Distance to the site's neighbours and change in volume per atom of point defects in crystals that contain selenium

Below you'll find distance to the site's neighbours and change in volume per atom for 9 point defects in crystals that contain selenium. These are calculated values. I used VASP with PBE+D3(BJ).

| crystal | crystal structure | defect | mean distance to neighbours (Å) | change in volume (%) |
|---|---|---|---|---|
| Ga4TeSe2S | P3m1 | N-doped, cell of 32 atoms | 1.964 | −3.620 |
| Mo2SeS3 | P3m1 | N-doped, cell of 24 atoms | 2.009 | −1.566 |
| MoSeS | P3m1 | 8.33% V | 2.358 | −0.901 |
| Sn2TeSeS2 | P3m1 | In-doped, cell of 24 atoms | 2.697 | −1.612 |
| W4Te3Se5 | P3m1 | 6.67% I | 2.787 | 1.081 |
| GaIn3Se3S | P3m1 | 16.7% Sn, −2% biaxial strain in the (0001) plane | 2.812 | −0.871 |
| WMoSeS3 | P3m1 | Bi-doped, cell of 24 atoms | 2.870 | 2.047 |
| Bi2TeSe | P3m1 | Cl-doped, cell of 36 atoms | 3.002 | 0.820 |
| Sn4Te2Se5S | P3m1 | 16.7% Bi | 3.004 | 1.440 |

Distance to the site's neighbours and change in volume per atom tend to go together. Where the distance to the site's neighbours is larger, the change in volume per atom is usually larger too. The trend breaks for In-doped Sn2TeSeS2 and N-doped Mo2SeS3. Their distances to the site's neighbours are 2.697 Å and 2.009 Å, their changes in volume per atom −1.612 % and −1.566 %. So In-doped Sn2TeSeS2 has the larger distance to the site's neighbours but a smaller change in volume per atom.